The numbers below are calculated, not measured: transverse speeds of sound for 15 crystals of space group F-43m, obtained with PET-OMat-S in UPET. The mean atomic mass isn't a calculated result. It follows directly from the chemical formula. Not every crystal in this list can necessarily be made. Calculations of this kind cannot show that, and some of the entries exist only on paper.

| crystal | transverse speed of sound (km/s) | mean atomic mass (u) |
|---|---|---|
| Li2CuPb | 1.86 | 71.2 |
| ZnRhIrGe | 1.89 | 108.3 |
| Li2CuSn | 2.49 | 49.0 |
| Li2CuGe | 2.99 | 37.5 |
| Cu6BiPS8 | 1.97 | 54.9 |
| TiCu4W | 2.47 | 81.0 |
| AlGa6InSb8 | 2.26 | 95.9 |
| TaNbW2 | 2.09 | 160.4 |
| BaSrVSbO6 | 2.95 | 49.4 |
| CsKNaAlH6 | 2.58 | 22.8 |
| TiCoPtMo | 2.18 | 99.5 |
| AlGaFe4O8 | 3.72 | 32.0 |
| LuYFe4 | 2.25 | 81.2 |
| Ni4SiGeO8 | 4.02 | 33.1 |
| WSBr | 1.91 | 98.6 |

If you sort by transverse speed of sound, Ni4SiGeO8 comes out on top with 4.02 km/s and Li2CuPb at the bottom with 1.86 km/s. On the whole, mean atomic mass and transverse speed of sound move in opposite directions here. Where the mean atomic mass is higher, the transverse speed of sound is usually lower.

For TiCoPtMo and Li2CuPb, the mean atomic mass is 99.5 u and 71.2 u, and the transverse speed of sound is 2.18 km/s and 1.86 km/s. Here the crystal with the higher mean atomic mass has the higher transverse speed of sound, against the tendency. Likewise, AlGa6InSb8 does not follow the pattern when compared with Cu6BiPS8. Its mean atomic mass is higher, at 95.9 u against 54.9 u, while its transverse speed of sound, at 2.26 km/s, is higher than that of Cu6BiPS8, which is 1.97 km/s. If you take the 3 entries that contain oxygen, their transverse speed of sound averages 3.56 km/s. For the others the average is 2.25 km/s. Take Li2CuGe 2.99 km/s, Li2CuSn 2.49 km/s, Li2CuPb 1.86 km/s. Only one element changes, moving down the periodic table, and the transverse speed of sound goes down at each step.